# Crystals of space group F-43m that contain oxygen: calculated band gap, lattice parameter a and density of states near the Fermi level

This screening covered 15 crystals of space group F-43m that contain oxygen. Their band gap, lattice parameter a and density of states near the Fermi level were computed with PBEsol in VASP and are collected in the table. The mean atomic mass column needs no calculation, since it is fixed by the formula of each crystal.

```json
[
  {"crystal": "SrHfNbPbO6", "band gap (eV)": 0.00, "a (Å)": 8.1298, "mean atomic mass (u)": 66, "DOS within 0.2 eV of the Fermi level (states/eV per atom)": 0.3},
  {"crystal": "LiLaTiNbO6", "band gap (eV)": 0.00, "a (Å)": 7.8266, "mean atomic mass (u)": 38, "DOS within 0.2 eV of the Fermi level (states/eV per atom)": 0.2},
  {"crystal": "CaZrNbPbO6", "band gap (eV)": 0.00, "a (Å)": 8.1324, "mean atomic mass (u)": 53, "DOS within 0.2 eV of the Fermi level (states/eV per atom)": 0.3},
  {"crystal": "SrCaScGeO6", "band gap (eV)": 0.00, "a (Å)": 7.8239, "mean atomic mass (u)": 34, "DOS within 0.2 eV of the Fermi level (states/eV per atom)": 0.5},
  {"crystal": "SrCaFeBiO6", "band gap (eV)": 0.00, "a (Å)": 8.0628, "mean atomic mass (u)": 49, "DOS within 0.2 eV of the Fermi level (states/eV per atom)": 0.3},
  {"crystal": "SrCaZrNbO6", "band gap (eV)": 0.00, "a (Å)": 8.1146, "mean atomic mass (u)": 41, "DOS within 0.2 eV of the Fermi level (states/eV per atom)": 0.2},
  {"crystal": "SrCaZrVO6", "band gap (eV)": 0.00, "a (Å)": 7.9059, "mean atomic mass (u)": 37, "DOS within 0.2 eV of the Fermi level (states/eV per atom)": 0.3},
  {"crystal": "HfNbSnPbO6", "band gap (eV)": 0.00, "a (Å)": 8.1326, "mean atomic mass (u)": 69, "DOS within 0.2 eV of the Fermi level (states/eV per atom)": 0.4},
  {"crystal": "CaNbSnPbO6", "band gap (eV)": 0.00, "a (Å)": 8.0881, "mean atomic mass (u)": 55, "DOS within 0.2 eV of the Fermi level (states/eV per atom)": 0.5},
  {"crystal": "CaTiPbBiO6", "band gap (eV)": 0.00, "a (Å)": 8.1887, "mean atomic mass (u)": 60, "DOS within 0.2 eV of the Fermi level (states/eV per atom)": 0.2},
  {"crystal": "BaSrTiNbO6", "band gap (eV)": 0.00, "a (Å)": 7.9956, "mean atomic mass (u)": 46, "DOS within 0.2 eV of the Fermi level (states/eV per atom)": 0.2},
  {"crystal": "SrCaScTcO6", "band gap (eV)": 0.00, "a (Å)": 7.9083, "mean atomic mass (u)": 37, "DOS within 0.2 eV of the Fermi level (states/eV per atom)": 0.5},
  {"crystal": "KLaScHfO6", "band gap (eV)": 0.00, "a (Å)": 8.1663, "mean atomic mass (u)": 50, "DOS within 0.2 eV of the Fermi level (states/eV per atom)": 0.6},
  {"crystal": "KLaHfNbO6", "band gap (eV)": 0.00, "a (Å)": 8.0874, "mean atomic mass (u)": 55, "DOS within 0.2 eV of the Fermi level (states/eV per atom)": 0.3},
  {"crystal": "KLaTiNbO6", "band gap (eV)": 0.00, "a (Å)": 7.8925, "mean atomic mass (u)": 41, "DOS within 0.2 eV of the Fermi level (states/eV per atom)": 0.2}
]
```

On the whole, the larger the lattice parameter a, the higher the mean atomic mass. The trend has exceptions. KLaScHfO6 has a larger lattice parameter a than SrHfNbPbO6 (8.1663 Å against 8.1298 Å), yet its mean atomic mass, 50 u, is lower than that of SrHfNbPbO6, 66 u. Likewise, SrCaZrNbO6 has a larger lattice parameter a than SrCaFeBiO6 (8.1146 Å and 8.0628 Å), and yet the mean atomic mass is lower for SrCaZrNbO6, with 41 u as opposed to 49 u for SrCaFeBiO6. SrCaScGeO6 and CaTiPbBiO6 mark the lower and upper limits of the lattice parameter a, with 7.8239 Å and 8.1887 Å respectively. Compare CaZrNbPbO6 (lattice parameter an 8.1324 Å, mean atomic mass 53 u) with HfNbSnPbO6 (lattice parameter an 8.1326 Å, mean atomic mass 69 u). The lattice parameter a nearly agrees, while the mean atomic mass does not. Among the crystals that contain lead, 5 in number, the mean lattice parameter a is 8.1343 Å, against 7.9784 Å among the others.

Whether all of these crystals can be made is not something calculations of this kind can answer. Some of them exist only on paper.